**Crystals that contain phosphorus compared by minimum direct gaps**

The table lists minimum direct gaps for 6 crystals that contain phosphorus, calculated with PBE+D3(BJ) in ABINIT. All structures used here come from a prior relaxation with PBEsol. The column for mean atomic mass is taken from the formula, not from the calculations.

```
crystal      structure  minimum direct gap (eV)  mean atomic mass (u)
Al4SbAs2P          I-4                    1.100                    51
AlInP2             R3m                    1.627                    51
Al4GaInP6         C222                    1.618                    40
GaInP2             R3m                    0.735                    62
AlGa3In2P6        P3m1                    0.741                    54
Al2Ga3As2P3       Imm2                    1.458                    51
```

The minimum direct gap ranges from 0.735 eV for GaInP2 up to 1.627 eV for AlInP2. The mean atomic mass and the minimum direct gap tend to move in opposite directions: a higher mean atomic mass usually comes with a smaller minimum direct gap. The tendency does not hold for AlInP2 and Al4GaInP6. The mean atomic mass of AlInP2 is higher, at 51 u against 40 u, but its minimum direct gap is larger: 1.627 eV against 1.618 eV.